In the following table, 8 films with (100) faces that contain antimony are compared by their surface energy and mean nearest-neighbour distance. These values come from calculations with MACE-MPA-0+D3(BJ) in MACE 0.3.16.

```
crystal,crystal structure,film,surface energy (J/m²),mean nearest-neighbour distance (Å)
Sr2GaSbO6(100),I4/m,8.3 Å,1.4,2.0432
Al2InSbAs2(100),Imm2,8.4 Å,0.7,2.5088
In5SbAs2P2(100),Imm2,6.6 Å,0.7,2.5894
In3SbAsP(100),Imm2,10.9 Å,0.6,2.6181
Al2Ga3Sb5(100),I-4m2,8.8 Å,0.7,2.6419
PbSbS2Br(100),C2/m,6.8 Å,0.4,2.6450
GaInSb2(100),Pmn2_1,4.4 Å,0.5,2.6793
In5Sb2As3(100),I-4m2,6.7 Å,0.6,2.6882
```

The surface energy and the mean nearest-neighbour distance tend to move in opposite directions, so a higher surface energy usually comes with a smaller mean nearest-neighbour distance. In5Sb2As3(100) departs from this tendency: its surface energy is higher than that of PbSbS2Br(100) (0.6 J/m² against 0.4 J/m²), yet its mean nearest-neighbour distance is larger (2.6882 Å against 2.6450 Å). The mean nearest-neighbour distance ranges from 2.0432 Å for Sr2GaSbO6(100) up to 2.6882 Å for In5Sb2As3(100).